Effective hole mass and effective electron mass for a set of crystals that contain carbon

Below are effective hole mass and effective electron mass of 7 crystals that contain carbon. They come from PW91 calculations run in GPAW. Structure relaxation was done separately, with PBEsol.

| crystal | hole mass (mₑ) | electron mass (mₑ) |
|---|---|---|
| ZnCdC2O6 (R-3) | 1.712 | 0.7 |
| Na2Mg2CS (P4mm) | 0.960 | 0.2 |
| CaCO3 (R-3c) | 2.573 | 1.9 |
| SiSnC2O8 (Imm2) | 2.357 | 0.4 |
| CsRbB2C14 (Imm2) | 0.101 | 0.1 |
| ZnCdC2O6 (R32) | 2.134 | 0.8 |
| CdCO3 (R-3c) | 1.671 | 0.6 |

The largest effective electron mass belongs to CaCO3. The smallest belongs to CsRbB2C14. Sorting by the effective hole mass roughly sorts the crystals by the effective electron mass as well, in the same direction. The tendency does not hold for SiSnC2O8 and ZnCdC2O6 (R-3). SiSnC2O8 has a larger effective hole mass (2.357 mₑ vs. 1.712 mₑ). Its effective electron mass is nonetheless smaller (0.4 mₑ vs. 0.7 mₑ).